The table lists the calculated work function and density of states near the Fermi level of 8 films with (110) faces. All values were obtained with WC in GPAW. Structural relaxation was carried out with PBEsol before the calculations reported here.

```
crystal         crystal structure                     film  work function (eV)  DOS within 0.2 eV of the Fermi level (states/eV per atom)
Al4Co3(110)                  C2/m                   10.9 Å                4.36                                                       0.98
ZrAgAu(110)                     –  10 Å, Ag at the surface                4.43                                                       0.75
LiIn4Au(110)                    –   9 Å, Li at the surface                3.69                                                       0.49
Co3W2Si10(110)                  –   10 Å, W at the surface                4.93                                                       0.49
Al2Pt(110)                      –   8 Å, Al at the surface                4.52                                                       0.44
Al2NiCu(110)               P4/mmm                   10.2 Å                4.73                                                       0.35
K2AuHg3(110)                    –   9 Å, Au at the surface                3.05                                                       0.34
B3SbP2(110)                     –  10 Å, Sb at the surface                4.05                                                       0.19
```

A systematic dependence of the work function on the density of states near the Fermi level cannot be identified from these data. The 3 crystals that contain gold have a mean work function of 3.72 eV, whereas the mean for the remaining crystals is 4.52 eV. With 4.93 eV, Co3W2Si10(110) has the largest work function of all crystals in the table, whereas the work function of K2AuHg3(110) is smallest, at 3.05 eV.